### Oxygen vacancies: outward shift of the neighbours and defect formation energy

The 9 oxygen vacancies in the following table are characterised by their outward shift of the neighbours and defect formation energy, each value being the result of a calculation with MACE-MPA-0 in MACE 0.3.16.

```
crystal     crystal structure                                               defect  mean outward shift of neighbours (Å)  defect formation energy (eV)
Sc2ZnO4                   R3m           O vacancy (next to 3 Sc), cell of 27 atoms                                 -0.05                         6.624
ZrHfO4                     Pc            O vacancy (site 3 of 4), cell of 23 atoms                                  0.03                         6.219
MgAl4CuO8               F-43m  O vacancy (next to 3 Al and 1 Mg), cell of 27 atoms                                  0.23                         6.115
MgZnO2                   P3m1            O vacancy (site 5 of 6), cell of 35 atoms                                 -0.11                         5.827
ZrTi2Pb3O9               P4mm            O vacancy (site 6 of 6), cell of 29 atoms                                  0.29                         5.288
LiCuO                    Cmme                          O vacancy, cell of 23 atoms                                 -0.13                         4.388
ZrHf3O8                  Pmm2            O vacancy (site 1 of 6), cell of 47 atoms                                  0.23                         4.253
GaAgO2                   R-3m                          O vacancy, cell of 27 atoms                                  0.01                         3.788
Cd4SiGeO8                P2/m           O vacancy (next to 1 Si), cell of 27 atoms                                  0.21                         3.495
```

If one sets the defect formation energy against the outward shift of the neighbours, no consistent pattern emerges for these crystals.

All defects are taken to be neutral, with energies given for the exchange of atoms with the pure elements.